The table lists 10 caesium vacancies with their maximum shift of a host atom, outward shift of the neighbours, maximum atomic spin moment and maximum gap near the Fermi level. We calculated these values with PBE, using VASP 6.6.1.

```
crystal      crystal structure                                                               defect  max. shift of a host atom (Å)  mean outward shift of neighbours (Å)  max. spin moment of an atom (μB)  max. gap near the Fermi level (eV)
Cs5AgSe3                 P-62m                           Cs vacancy (3-fold site), cell of 26 atoms                          0.323                                 0.303                             0.058                                0.97
Cs2HgO2                 I4/mmm  Cs vacancy, −2% biaxial strain in the (001) plane, cell of 24 atoms                          0.267                                 0.256                             0.091                                2.19
Cs3ScV2O8                P-3m1                          Cs vacancy (12-fold site), cell of 27 atoms                          0.371                                 0.124                             0.084                                3.06
Cs2NaYF6                 Fm-3m                                         Cs vacancy, cell of 29 atoms                          0.106                                 0.070                             0.076                                6.92
CsSb2S4                    P-1                                         Cs vacancy, cell of 27 atoms                          0.671                                 0.065                             0.271                                1.13
CsRbGeF6                 F-43m                                         Cs vacancy, cell of 35 atoms                          0.062                                 0.060                             0.044                                6.02
Cs2Se5              P2_12_12_1                           Cs vacancy (9-fold site), cell of 27 atoms                          0.340                                 0.048                             0.129                                1.01
Cs2CdFeC6N6              Fm-3m                                         Cs vacancy, cell of 31 atoms                          0.105                                 0.042                             0.465                                3.75
CsClO4                   F-43m                                         Cs vacancy, cell of 23 atoms                          0.010                                 0.010                             0.069                                5.47
Cs2Na2TeS                 P4mm                          Cs vacancy (14-fold site), cell of 23 atoms                          0.250                                -0.048                             0.096                                2.11
```

At 0.671 Å, the Cs vacancy in CsSb2S4 shows the largest maximum shift of a host atom of the set. The Cs vacancy in CsClO4 shows the smallest, with 0.010 Å. Crystals with a larger maximum shift of a host atom tend to have a smaller maximum gap near the Fermi level. The trend is not strict. The trend does not hold for the Cs vacancy in Cs3ScV2O8 and the Cs vacancy in Cs5AgSe3. The Cs vacancy in Cs3ScV2O8 has a maximum shift of a host atom of 0.371 Å, which is larger than the 0.323 Å of the Cs vacancy in Cs5AgSe3. Its maximum gap near the Fermi level of 3.06 eV is still larger than the 0.97 eV of the Cs vacancy in Cs5AgSe3. Consider the Cs vacancy in Cs2NaYF6 and the Cs vacancy in Cs2CdFeC6N6. Their maximum shifts of a host atom are close (0.106 Å and 0.105 Å). Their maximum gaps near the Fermi level are clearly different (6.92 eV and 3.75 eV).